# On the mean nearest-neighbour distance and density of states near the Fermi level of single layers

Calculations with PBEsol in ABINIT 10.8.3 yield the mean nearest-neighbour distance and density of states near the Fermi level of 8 single layers, which the table collects.

| crystal | mean nearest-neighbour distance (Å) | DOS within 0.2 eV of the Fermi level (states/eV per atom) |
|---|---|---|
| VTe2 | 2.68 | 0.6 |
| CrTe2 | 2.67 | 0.6 |
| ReMoS4 | 2.38 | 0.5 |
| SiTe2 | 2.70 | 0.4 |
| TaWSe2S2 | 2.47 | 0.4 |
| TiReS4 | 2.37 | 0.3 |
| ZrTiSe4 | 2.58 | 0.2 |
| WTe2 | 2.72 | 0.2 |

Of the crystals in the table, WTe2 has the largest mean nearest-neighbour distance, 2.72 Å, and TiReS4 the smallest mean nearest-neighbour distance, 2.37 Å. No tendency connects the mean nearest-neighbour distance with the density of states near the Fermi level among these crystals.